**Films with (001) faces compared by minimum direct gap and ionisation energy**

We calculated the minimum direct gap and ionisation energy of 11 films with (001) faces with HSE06@PBE. The calculations used GPAW. The table gives the results. Structural relaxation was done separately, with r2SCAN.

\begin{tabular}{lrrrr}
\hline
crystal & crystal structure & film & minimum direct gap (eV) & ionisation energy (eV) \\
\hline
HfO2(001) & Pnma & 13.0 Å & 5.703 & 8.89 \\
PbF2(001) & P4\_12\_12 & 6.0 Å & 5.599 & 7.07 \\
ZrHfO4(001) & P-42\_1m & 19.3 Å & 5.427 & 6.79 \\
SiGeO4(001) & P2\_1/c & 9.4 Å & 4.574 & 8.47 \\
ZnS(001) & P4\_2/mnm & 3.8 Å & 4.456 & 7.30 \\
AlN(001) & rock salt & 14.2 Å & 4.442 & 5.57 \\
GeO2(001) & P4\_12\_12 & 10.8 Å & 4.138 & 9.39 \\
SrH2(001) & Pnma & 18.0 Å & 4.011 & 5.02 \\
CaSe(001) & rock salt & 14.7 Å & 3.317 & 5.35 \\
LuAgSe2(001) & P2\_12\_12\_1 & 20.1 Å & 2.235 & 6.37 \\
PbS(001) & rock salt & 11.8 Å & 1.921 & 4.85 \\
\hline
\end{tabular}

For minimum direct gap, HfO2(001) stands at the top with 5.703 eV. PbS(001) stands at the bottom with 1.921 eV. In most cases, a higher ionisation energy goes with a larger minimum direct gap. Compare GeO2(001) with PbF2(001). The ionisation energy of GeO2(001) is higher, at 9.39 eV against 7.07 eV. But its minimum direct gap is smaller, at 4.138 eV against 5.599 eV. On average, the minimum direct gap is 4.960 eV for the 4 crystals that contain oxygen. For the rest, it is 3.712 eV.